The data cover 11 crystals of space group Fd-3m that contain oxygen. Their density, formation energy and lattice parameter a were computed in VASP at the PBE level.

```
crystal   density (g/cm³)  formation energy (eV/atom)    a (Å)
AgO2                 4.91                        0.40   9.1119
NaTa2O6              5.45                       -2.39  10.5408
La2Ti2O7             5.60                       -3.32  10.4824
Ga2Ge2O7             5.99                       -1.51   9.5836
Co3O4                6.02                       -1.05   8.1007
RbW2O6               6.46                       -2.15  10.4124
Y2Hf2O7              7.42                       -3.59  10.5022
Nb2Pb2O7             7.50                       -2.16  10.8055
Pb2P2O7              7.64                       -1.08  10.0771
Ta2Sn2O7             7.66                       -2.23  10.7251
Pb2As2O7             7.86                       -1.00  10.4537
```

In most cases, the crystal with the higher formation energy has the smaller lattice parameter a. Some pairs break this pattern. Nb2Pb2O7 and La2Ti2O7 go against this tendency. Nb2Pb2O7 has the higher formation energy of the two (-2.16 eV/atom against -3.32 eV/atom). Yet its lattice parameter a is larger (10.8055 Å against 10.4824 Å). The comparison of Pb2As2O7 with Ga2Ge2O7 gives another counterexample. For formation energy, the values are -1.00 eV/atom for Pb2As2O7 and -1.51 eV/atom for Ga2Ge2O7, so the formation energy of Pb2As2O7 is higher. For lattice parameter a, the values are 10.4537 Å for Pb2As2O7 and 9.5836 Å for Ga2Ge2O7, so the lattice parameter a of Pb2As2O7 is larger.